Calculated net spin moments per atom for crystals that contain iron

This file holds net spin moments per atom for 12 crystals that contain iron. The values come from HSE06 calculations run in the unnamed code. Structure relaxation was done with PBEsol prior to the calculations listed here. The column for mean atomic mass is taken from the formula. No calculation was needed for it.

```
crystal               net moment per atom (μB)  mean atomic mass (u)
MnFe3 (Fm-3m)                            2.947                 55.62
Fe2Ni (antifluorite)                     2.388                 56.79
FeO (rock salt)                          2.000                 35.92
ZnFe2Co4Si (P4/mmm)                      1.349                 55.11
FeSbO3 (P4mm)                            1.000                 45.12
GaFe2AgTe4 (C2)                          1.000                 99.96
CaFeO2 (P4/mmm)                          0.934                 31.98
Al2FeBiO6 (R3)                           0.500                 41.48
RbZr2FeO6 (Amm2)                         0.500                 41.98
FeH4Cl2O2 (C2/m)                         0.444                 18.09
FeF2 (rutile)                            0.000                 31.28
TiMnFeO5 (Amm2)                          0.000                 29.83
```

The table shows a trend. Where the mean atomic mass is higher, the net spin moment per atom is mostly larger. FeSbO3 is an exception. Its mean atomic mass is higher than that of FeO (45.12 u against 35.92 u). Yet its net spin moment per atom is smaller: 1.000 μB against 2.000 μB. This also happens for GaFe2AgTe4 and MnFe3. GaFe2AgTe4 has a higher mean atomic mass than MnFe3 (99.96 u vs. 55.62 u). Its net spin moment per atom is still smaller than that of MnFe3 (1.000 μB vs. 2.947 μB). MnFe3 and ZnFe2Co4Si are close in mean atomic mass, with 55.62 u and 55.11 u. Still, their values of net spin moment per atom are far apart, 2.947 μB and 1.349 μB.